The table lists the calculated minimum direct gap, ionisation energy and mean nearest-neighbour distance of 8 films with (10-10) faces. All values were obtained with PBEsol in the unnamed plane-wave code.

\begin{tabular}{lrrrrr}
\hline
crystal & crystal structure & film & minimum direct gap (eV) & ionisation energy (eV) & mean nearest-neighbour distance (Å) \\
\hline
CdO(10-10) & wurtzite & 12.6 Å & 0.24 & 5.68 & 2.1372 \\
Sc2InN3(10-10) & P-3m1 & 14.0 Å & 0.42 & 3.74 & 2.1420 \\
PbSnS2(10-10) & R-3m & 5.9 Å & 0.48 & 4.50 & 2.6323 \\
MgZnSe2(10-10) & R-3m & 5.5 Å & 1.11 & 5.05 & 2.4228 \\
ZnO(10-10) & wurtzite & 5.6 Å & 1.29 & 5.85 & 1.8710 \\
AlAs(10-10) & wurtzite & 10.4 Å & 1.60 & 5.38 & 2.4201 \\
LaYO3(10-10) & R32 & 6.9 Å & 2.83 & 4.43 & 2.1867 \\
MgO(10-10) & – & 12 Å, Mg at the surface & 3.09 & 5.28 & 1.9957 \\
\hline
\end{tabular}

With 3.09 eV, MgO(10-10) has the largest minimum direct gap of all crystals in the table, whereas the minimum direct gap of CdO(10-10) is smallest, at 0.24 eV. For the crystals in the table, the minimum direct gap gives no clear indication of the mean nearest-neighbour distance. The mean minimum direct gap amounts to 1.86 eV for the 4 crystals that contain oxygen and to 0.90 eV for all other crystals in the table.